# Calculated shear modulus, mean nearest-neighbour distance and formation energy for crystals of space group C2/m

The table lists shear modulus, mean nearest-neighbour distance and formation energy for 14 crystals of space group C2/m, calculated with MACE-MPA-0+D3(BJ) in MACE.

```
crystal     shear modulus (GPa)  mean nearest-neighbour distance (Å)  formation energy (eV/atom)
Cs2PbSe3                    5.6                                2.946                      -0.796
Bi4AsTe4Cl                 15.0                                3.054                      -0.276
GaInS2                     23.8                                2.398                      -0.655
HfSn4S10                   25.2                                2.562                      -0.767
La2YCu3O6                  32.5                                1.955                      -2.460
W2TeSe3                    33.1                                2.567                      -0.461
Mg2Ge3O8                   53.6                                1.906                      -2.242
ZrZnO3                     58.7                                2.006                      -2.690
ScAl2Ag3O6                 62.9                                1.996                      -2.217
MgSiO3                     66.5                                1.778                      -2.836
Mg4ZrTiO8                  72.0                                1.997                      -3.106
YAlO3                      75.1                                1.971                      -3.347
Mg2SiGeO6                  94.4                                1.882                      -2.542
Sc3Ga2InN6                119.1                                2.156                      -1.032
```

A higher shear modulus tends to go with a lower formation energy in this set. Compare Sc3Ga2InN6 with ZrZnO3: shear modulus 119.1 GPa and 58.7 GPa, formation energy -1.032 eV/atom and -2.690 eV/atom. Here the higher shear modulus comes with the higher formation energy. Of all entries, Sc3Ga2InN6 reaches the highest shear modulus (119.1 GPa), while Cs2PbSe3 has the lowest (5.6 GPa). A pair close in shear modulus is La2YCu3O6 and W2TeSe3 (32.5 GPa, 33.1 GPa). Their formation energies are -2.460 eV/atom and -0.461 eV/atom.